## Calculated formation energy, band gap and volume per atom of crystals of space group R3

This table holds calculated formation energy, band gap and volume per atom for 12 crystals of space group R3. The calculations used WC as implemented in SIESTA. Mean atomic mass: from the formula, not computed.

| crystal | formation energy (eV/atom) | band gap (eV) | mean atomic mass (u) | volume per atom (Å³) |
|---|---|---|---|---|
| GaBi3O6 | -1.3004 | 1.99 | 79.3 | 14.73 |
| Zn4CdSnO6 | -1.4478 | 1.51 | 49.1 | 13.11 |
| GaIn3O6 | -1.6661 | 1.10 | 51.0 | 12.15 |
| Hf2ZnCdO6 | -2.7869 | 3.37 | 63.1 | 12.13 |
| TaNbAg2O6 | -2.1127 | 1.54 | 58.6 | 11.99 |
| TiFe2BiO6 | -1.7565 | 0.00 | 46.5 | 11.59 |
| LiTaNbAgO6 | -2.4643 | 2.01 | 48.5 | 11.48 |
| Sc2FeRuO6 | -2.4826 | 0.00 | 34.3 | 10.83 |
| Li2TaNbO6 | -2.8540 | 3.39 | 38.4 | 10.58 |
| ScGa3O6 | -2.3383 | 3.11 | 35.0 | 10.32 |
| MnCoRu2O6 | -1.1695 | 0.00 | 41.2 | 9.85 |
| AlGa3O6 | -2.2349 | 3.06 | 33.2 | 9.55 |

In most cases, the volume per atom is larger where the mean atomic mass is higher. MnCoRu2O6 runs against this: its mean atomic mass is higher than that of Sc2FeRuO6 (41.2 u against 34.3 u), yet its volume per atom is smaller (9.85 Å³ against 10.83 Å³). The largest volume per atom belongs to GaBi3O6, at 14.73 Å³. The smallest volume per atom belongs to AlGa3O6, at 9.55 Å³.